For this exercise, 7 crystals that contain carbon were calculated with PBE in VASP, and the table gives their maximum zone-centre phonon frequency without LO shift, formation energy, mean nearest-neighbour distance and minimum optical phonon frequency.

| crystal | max. phonon at Γ, no LO shift (cm⁻¹) | formation energy (eV/atom) | mean nearest-neighbour distance (Å) | min. optical phonon at Γ (cm⁻¹) |
|---|---|---|---|---|
| Si6SnC (P-42m) | 550.58 | 0.31 | 2.175 | 82.5 |
| AlMo4P2C (P-3m1) | 565.34 | -0.26 | 2.348 | 68.1 |
| Ta2NbC3 (I4/mmm) | 613.48 | -0.64 | 2.223 | 132.4 |
| NbVBC (R3m) | 689.90 | -0.49 | 2.161 | 199.5 |
| V4CN3 (Cmmm) | 713.01 | -0.88 | 2.038 | 82.8 |
| SiC (wurtzite) | 815.41 | -0.27 | 1.893 | 257.2 |
| Si7SnC8 (P3m1) | 926.13 | -0.06 | 1.905 | 78.1 |

- The mean nearest-neighbour distance ranges from 1.893 Å for SiC up to 2.348 Å for AlMo4P2C.
- Crystals with a larger mean nearest-neighbour distance mostly have a lower maximum zone-centre phonon frequency without LO shift.
- Not every pair follows this. Although AlMo4P2C has a larger mean nearest-neighbour distance than Si6SnC (2.348 Å against 2.175 Å), its maximum zone-centre phonon frequency without LO shift is higher (565.34 cm⁻¹ against 550.58 cm⁻¹).